## Calculated transverse speed of sound, bulk modulus and density for crystals that contain zinc

This file holds transverse speed of sound, bulk modulus and density for 17 crystals that contain zinc. The values come from PBEsol calculations run in the unnamed plane-wave code.

| crystal | structure | transverse speed of sound (km/s) | bulk modulus (GPa) | density (g/cm³) |
|---|---|---|---|---|
| ZnAgPt2 | Pmmm | 1.768 | 195 | 15.688 |
| MgZn3SiSnO8 | R3m | 3.124 | 170 | 5.552 |
| Mg2ZnO3 | P2_1/m | 4.588 | 166 | 4.735 |
| Mg2Zn2SiSnO8 | Imm2 | 3.481 | 166 | 5.114 |
| ZnGeN2 | R3m | 3.640 | 163 | 5.992 |
| MgHf4ZnI2N6 | I4/mmm | 2.585 | 124 | 9.216 |
| SrZnSn2O6 | R3 | 2.647 | 122 | 6.304 |
| HfZn3AlGa2 | C2/m | 2.675 | 89 | 7.348 |
| Zn3CdSe2S2 | P3m1 | 2.275 | 66 | 4.984 |
| Zn3Hg3Se2S4 | P3m1 | 1.813 | 63 | 6.449 |
| CaMg2ZnCd2S6 | Cm | 2.064 | 57 | 3.318 |
| Zn2AlCuTe4 | I-42m | 2.119 | 54 | 5.551 |
| Mg3Zn2CdSe6 | P31m | 2.013 | 53 | 4.350 |
| ZnIn2 | fluorite | 1.367 | 50 | 7.122 |
| MgZnCd2Te3Se | P1 | 1.729 | 44 | 5.263 |
| Mg2ZnCd2Te5 | R3m | 1.674 | 40 | 4.982 |
| Mg2ZnCdTe4 | P3m1 | 1.680 | 40 | 4.751 |

In most cases, the bulk modulus is higher where the transverse speed of sound is higher. This is a tendency, not a rule. One exception is HfZn3AlGa2. It has a higher transverse speed of sound than ZnAgPt2 (2.675 km/s against 1.768 km/s), but its bulk modulus is lower (89 GPa against 195 GPa).